Table of band gaps for crystals that contain nitrogen

Scope: 10 crystals that contain nitrogen. Quantities: band gaps. Method: LDA, run in VASP 6.6.1. Structural relaxation was done separately, with r2SCAN+D3(BJ), prior to these calculations. The mean atomic mass is not a calculated result. It follows from the chemical formula.

| crystal | band gap (eV) | mean atomic mass (u) |
|---|---|---|
| ZnH10C10N2F4 (P2_1/c) | 2.6 | 11 |
| AlBN2 (Imm2) | 2.3 | 16 |
| AlB3N4 (Imm2) | 2.3 | 14 |
| B2PN (Amm2) | 0.9 | 17 |
| Al2GaB3N6 (P-6m2) | 0.8 | 20 |
| H6C14SN2OF2 (P-1) | 0.2 | 11 |
| Ga3BSb2N2 (Pm) | 0.0 | 61 |
| Al4SbN3 (P3m1) | 0.0 | 34 |
| AgCNO (Pm) | 0.0 | 37 |
| Al4PN3 (P3m1) | 0.0 | 23 |

Crystals with a higher mean atomic mass mostly have a smaller band gap. AlBN2 departs from the tendency relative to H6C14SN2OF2: a higher mean atomic mass (16 u against 11 u) with a larger band gap (2.3 eV against 0.2 eV).